**Calculated longitudinal speed of sound, transverse speed of sound and minimum optical phonon frequency of crystals of three elements**

We begin with a table of 13 crystals of three elements. It shows the longitudinal speed of sound, transverse speed of sound and minimum optical phonon frequency of each crystal, calculated in SevenNet with SevenNet-0.

| crystal | structure | longitudinal speed of sound (km/s) | transverse speed of sound (km/s) | min. optical phonon at Γ (cm⁻¹) |
|---|---|---|---|---|
| WMoO6 | P4/mmm | 8.157 | 4.5 | -230.4 |
| Mg3Zr2O7 | Cmc2_1 | 7.261 | 4.0 | 31.3 |
| MnSiO3 | R-3 | 7.834 | 3.9 | 140.4 |
| NbVSi4 | C2/m | 7.108 | 3.5 | 133.8 |
| TaNb3N4 | P-6m2 | 6.589 | 3.0 | 75.2 |
| Hf2SiN4 | Cc | 5.557 | 3.0 | 74.1 |
| LuTaO4 | Pc | 4.673 | 2.5 | 89.8 |
| Fe2CoNi | Pmm2 | 5.097 | 2.4 | 70.0 |
| HfCu2Si2 | I4/mmm | 4.676 | 2.0 | 91.5 |
| YScTe2 | R-3m | 3.825 | 1.9 | 92.9 |
| NiPtSi | I-4m2 | 4.485 | 1.6 | 187.3 |
| In2Pd3Bi2 | C2/m | 3.123 | 1.2 | 42.9 |
| MgHgBi | half-Heusler | 2.432 | 0.6 | 74.2 |

The minimum optical phonon frequency does not follow the transverse speed of sound in any clear way here. The 5 crystals that contain silicon have a mean minimum optical phonon frequency of 125.4 cm⁻¹, while the others have a mean of 30.7 cm⁻¹. Among these crystals, the minimum optical phonon frequency is highest for NiPtSi and lowest for WMoO6, with values of 187.3 cm⁻¹ and -230.4 cm⁻¹ respectively.

Beginners should take care when reading the phonon frequencies in this table. A negative entry does not describe an ordinary vibration but stands for an imaginary frequency, which means that the structure is not stable in the form given.